### Calculated elastic constant C33, shear modulus, elastic constant C44 and bulk modulus for crystals that contain nickel

For 14 crystals that contain nickel, the elastic constant C33, shear modulus, elastic constant C44 and bulk modulus were calculated with EAM using LAMMPS 22 Jul 2025, and the results are collected in the table below.

\begin{tabular}{lrrrrr}
\hline
crystal & structure & C33 (GPa) & shear modulus (GPa) & C44 (GPa) & bulk modulus (GPa) \\
\hline
Fe4Ni & R-3m & 312.6 & 67.87 & 58.39 & 162.50 \\
Co3NiCu & R3m & 296.8 & 66.26 & 56.15 & 163.16 \\
Co2NiPt & R3m & 291.1 & 57.62 & 53.74 & 183.93 \\
CoNi2Pt & R3m & 290.7 & 60.88 & 57.23 & 179.62 \\
Fe2Co3Ni2Pt & R3m & 285.6 & 52.05 & 47.45 & 161.48 \\
TaNi3 & I4/mmm & 276.8 & 86.60 & 108.94 & 219.02 \\
FeNiPdPt & R3m & 271.7 & 55.91 & 50.85 & 177.09 \\
Fe2NiPt & R3m & 254.4 & 43.85 & 42.04 & 151.46 \\
CoNi2Pt3 & P4/mmm & 244.0 & 59.73 & 89.77 & 220.54 \\
TiFeNi3Pt3 & P-4m2 & 200.4 & 52.87 & 92.75 & 193.43 \\
FeNiPdPt & P4/mmm & 193.4 & 56.24 & 86.68 & 179.77 \\
Fe2NiPd & P4/mmm & 180.6 & 46.81 & 77.62 & 147.40 \\
Fe2Ni3Au3 & P-4m2 & 170.8 & 36.99 & 58.27 & 136.87 \\
Ti2NiCu & P4/nmm & 131.4 & 36.70 & 77.64 & 113.61 \\
\hline
\end{tabular}

Of the crystals listed, CoNi2Pt3 has the highest bulk modulus, at 220.54 GPa, and Ti2NiCu the lowest bulk modulus, at 113.61 GPa. As a rule, though not without exceptions, the crystals with a higher bulk modulus are also those with a higher shear modulus.

TiFeNi3Pt3 and Fe4Ni illustrate an exception: the bulk modulus of TiFeNi3Pt3 (193.43 GPa) is higher than that of Fe4Ni (162.50 GPa), but the shear modulus of TiFeNi3Pt3 (52.87 GPa) is lower than that of Fe4Ni (67.87 GPa). Likewise, Co2NiPt has a higher bulk modulus than Co3NiCu (183.93 GPa and 163.16 GPa respectively), whereas its shear modulus, at 57.62 GPa, is lower than that of Co3NiCu, at 66.26 GPa.